## Crystals that contain zinc: calculated Debye temperature and density

We calculate the Debye temperature and density of 8 crystals that contain zinc with PBEsol+D3, using SIESTA 5.4.2, and collect the results in the table below.

```
crystal               elastic Debye temperature (K)  density (g/cm³)
LiZnP (half-Heusler)                          501.1            3.823
ZnS (zinc blende)                             378.6            4.227
Zn4S3O (P-43m)                                355.9            4.558
CdZnS2 (R3m)                                  270.1            4.651
Zn4TeSe3 (P-43m)                              235.2            5.507
Zn2TeSe (Pmn2_1)                              217.4            5.587
ZnO (zinc blende)                             264.1            5.776
ZnCdTe2 (R3m)                                 182.3            5.865
```

The Debye temperature and the density mostly move in opposite directions: where the Debye temperature is higher, the density is usually lower. The tendency breaks for ZnO and Zn4TeSe3. With 264.1 K against 235.2 K, the Debye temperature of ZnO is higher, yet its density (5.776 g/cm³) is higher than that of Zn4TeSe3 (5.507 g/cm³).